The table lists 9 films that contain germanium with their surface energy and mean nearest-neighbour distance. All values were calculated with MACE-MPA-0 in MACE.

| crystal | crystal structure | film | surface energy (J/m²) | mean nearest-neighbour distance (Å) |
|---|---|---|---|---|
| LaAlGe(110) | I4_1md | 7.7 Å | 0.891 | 2.73 |
| TiGe2(001) | Fddd | 8.7 Å | 1.414 | 2.62 |
| MoGe2(100) | Pnma | 12.6 Å | 1.510 | 2.62 |
| TiSiGe(100) | Fdd2 | 6.1 Å | 1.698 | 2.53 |
| AgIrGe2(100) | Pmn2_1 | 7.4 Å | 0.709 | 2.50 |
| PtIrGe2(100) | Pmn2_1 | 3.7 Å | 0.876 | 2.50 |
| Pd2SiGe(100) | Pmn2_1 | 3.4 Å | 0.931 | 2.34 |
| SiGePbC(11-20) | P3m1 | 7.6 Å | 0.690 | 2.07 |
| TiGeO4(100) | Cmmm | 9.6 Å | 0.644 | 1.88 |

Crystals with a higher surface energy tend to have a larger mean nearest-neighbour distance as well. The rule is not strict. TiSiGe(100) and LaAlGe(110) break the pattern. With 1.698 J/m² against 0.891 J/m², TiSiGe(100) has the higher surface energy. Its mean nearest-neighbour distance of 2.53 Å is smaller than the 2.73 Å of LaAlGe(110).